For 16 crystals of space group Fm-3m that contain oxygen, the table gives net spin moment per atom and lattice parameter a. The values come from PBE+U calculations that I run in VASP. The column with the mean atomic mass needs no calculation beyond the formula.

| crystal | net moment per atom (μB) | mean atomic mass (u) | a (Å) |
|---|---|---|---|
| Ba2ScVO6 | 0.00 | 46.7 | 8.124 |
| Zr3CoO4F6 | 0.00 | 36.5 | 10.822 |
| Sr2NiAsO6 | 0.00 | 40.5 | 7.836 |
| Hf3CoO4F6 | 0.00 | 55.2 | 10.729 |
| Ca2VGaO6 | 0.00 | 29.7 | 7.671 |
| Ba2MnMoO6 | 0.00 | 52.2 | 8.271 |
| Ba2MnWO6 | 0.00 | 60.9 | 8.317 |
| Ba2VPtO6 | 0.08 | 61.7 | 8.091 |
| Ba2MnCrO6 | 0.10 | 47.8 | 7.955 |
| CrIn6Sn2O9 | 0.22 | 62.4 | 10.715 |
| Ba2NiReO6 | 0.30 | 61.6 | 8.131 |
| MnIr3O4F6 | 0.36 | 57.8 | 10.795 |
| La2AlFeO6 | 0.50 | 45.7 | 7.745 |
| ZnFe6O8 | 1.47 | 35.2 | 9.432 |
| InFe6O8 | 1.53 | 38.5 | 9.571 |
| Mn6CdO8 | 1.73 | 38.0 | 9.677 |

The mean net spin moment per atom is 1.17 μB among the crystals that contain iron (there are 3) and 0.21 μB among the others. Sorting by net spin moment per atom does not bring the lattice parameter a into any clear order in this set.